# Densities of states near the Fermi level for a set of crystals that contain lanthanum

For this exercise we took 18 crystals that contain lanthanum and calculated their densities of states near the Fermi level with LDA (VWN), using FLEUR. The results are in the table. As a first step, done beforehand, the crystal structures had been relaxed with r2SCAN. We did not calculate the mean atomic mass. It came straight from the formula of each crystal.

| crystal | mean atomic mass (u) | DOS within 0.2 eV of the Fermi level (states/eV per atom) |
|---|---|---|
| LaP (rock salt) | 84.9 | 0.098 |
| LaYP2 (P4/mmm) | 72.4 | 0.099 |
| LaSb (rock salt) | 130.3 | 0.138 |
| LaCuO3 (cubic perovskite) | 50.1 | 0.229 |
| LaCu2Ge2 (I4/mmm) | 82.3 | 0.293 |
| LaIrSi3 (I4mm) | 83.1 | 0.329 |
| LaGa3Pt (I4mm) | 108.6 | 0.461 |
| LaGa2 (P6/mmm) | 92.8 | 0.567 |
| LaCu2 (P6/mmm) | 88.7 | 0.622 |
| LaGa2Ni (Cmmm) | 84.3 | 0.738 |
| LaFe2Ge2 (I4/mmm) | 79.2 | 0.780 |
| LaAu2 (P6/mmm) | 177.6 | 0.803 |
| LaNi2Ge2 (I4/mmm) | 80.3 | 0.839 |
| La2Y2Si3 (P-6m2) | 77.1 | 1.057 |
| LaZn (CsCl type) | 102.1 | 1.074 |
| LaMg (CsCl type) | 81.6 | 1.078 |
| LaAg (CsCl type) | 123.4 | 1.090 |
| LaRu2 (P6/mmm) | 113.7 | 1.153 |

We looked for a trend between the density of states near the Fermi level and the mean atomic mass and did not find one in this table.